For 9 single layers, Quantum ESPRESSO calculations at the PBE level give the band gap, ionisation energy and electron affinity shown below. Structures were relaxed beforehand with PBEsol.

```
crystal  band gap (eV)  ionisation energy (eV)  electron affinity (eV)
KI               4.134                     5.8                     1.6
TlI              2.600                     5.1                     2.5
GeI2             2.091                     5.7                     3.6
Ge2IBr3          2.081                     6.1                     4.0
SnI2             2.024                     5.8                     3.7
InTe             1.725                     5.5                     3.7
Sb2S3            1.375                     6.1                     4.7
GeSnPI           1.063                     5.1                     4.0
NiRuBr6          0.302                     5.8                     5.5
```

Of all entries, NiRuBr6 has the largest electron affinity (5.5 eV) and KI the smallest (1.6 eV). As electron affinity rises, band gap mostly falls.

Ge2IBr3 and InTe break the pattern. The electron affinity of Ge2IBr3 is larger (4.0 eV against 3.7 eV), but its band gap is larger (2.081 eV against 1.725 eV). The 6 crystals that contain iodine have a mean electron affinity of 3.2 eV. The others average 4.6 eV.